**Calculated ionisation energy, electron affinity and band gap of films with (11-20) faces that contain nitrogen**

For 10 films with (11-20) faces that contain nitrogen, the ionisation energy, electron affinity and band gap given below were calculated with PBE using GPAW. All structures had been relaxed with PBEsol prior to the calculations reported here.

| crystal | crystal structure | film | ionisation energy (eV) | electron affinity (eV) | band gap (eV) |
|---|---|---|---|---|---|
| Al2GaN3(11-20) | P3m1 | 9.4 Å | 5.675 | 3.39 | 2.3 |
| AlInSbN(11-20) | P3m1 | 3.9 Å | 4.910 | 3.29 | 1.6 |
| Ga2AsN(11-20) | R3m | 5.4 Å | 4.830 | 4.46 | 0.4 |
| Ga2PN(11-20) | P3m1 | 5.3 Å | 5.395 | 4.31 | 1.1 |
| AlGaAsN(11-20) | R3m | 7.0 Å | 4.739 | 3.89 | 0.8 |
| B2PN(11-20) | R3m | 8.7 Å | 4.621 | 4.41 | 0.2 |
| MgTiIn2N4(11-20) | P-6m2 | 8.8 Å | 4.402 | 3.99 | 0.4 |
| GaInSbN(11-20) | P3m1 | 7.7 Å | 4.402 | 4.19 | 0.2 |
| Y2ScAlN4(11-20) | – | 8 Å, Al at the surface | 3.419 | 1.96 | 1.5 |
| InN(11-20) | wurtzite | 8.8 Å | 5.332 | 4.88 | 0.5 |

The electron affinity is largest for InN(11-20), with 4.88 eV, and smallest for Y2ScAlN4(11-20), with 1.96 eV. Where the electron affinity is larger, the band gap is usually smaller. InN(11-20) has a larger electron affinity than GaInSbN(11-20) (4.88 eV against 4.19 eV), yet its band gap is larger, at 0.5 eV against 0.2 eV. The 4 crystals that contain aluminium have a mean electron affinity of 3.13 eV. For the others, the mean is 4.37 eV.